# Table of defect formation energy and maximum shift of a host atom: point defects in crystals that contain nitrogen

For this sheet I ran PET-OMAD-S calculations in UPET on 8 point defects in crystals that contain nitrogen. The table gives the resulting defect formation energy and maximum shift of a host atom.

```
crystal	crystal structure	defect	defect formation energy (eV)	max. shift of a host atom (Å)
Ge3Sn3N8	Imm2	N vacancy (site 3 of 4), cell of 27 atoms	0.98	0.27
YGa3N4	P-43m	Ga-on-Y antisite, cell of 32 atoms	1.01	0.21
Ga2PN	P3m1	Cu interstitial, cell of 37 atoms	1.15	0.56
Ti3CN2	P-3m1	C vacancy, cell of 23 atoms	1.20	0.07
HfTiN2	Pmmn	Hf vacancy, cell of 31 atoms	3.04	0.10
ZrHfCN	R3m	N vacancy, cell of 27 atoms	3.67	0.06
Ti4CN	Cmmm	N vacancy, cell of 23 atoms	4.96	0.05
TiTaNbN3	P-6	Ti vacancy, cell of 35 atoms	5.92	0.10
```

Among these crystals, the maximum shift of a host atom of the Cu interstitial in Ga2PN is largest, at 0.56 Å, while that of the N vacancy in Ti4CN is smallest, at 0.05 Å. Crystals with a higher defect formation energy mostly have a smaller maximum shift of a host atom. I note an exception in the Ti vacancy in TiTaNbN3 and the N vacancy in ZrHfCN: the Ti vacancy in TiTaNbN3 has the higher defect formation energy (5.92 eV, against 3.67 eV for the N vacancy in ZrHfCN), while its maximum shift of a host atom of 0.10 Å is larger than the 0.06 Å of the N vacancy in ZrHfCN. The mean maximum shift of a host atom is 0.08 Å among the 4 crystals that contain titanium and 0.28 Å among the others.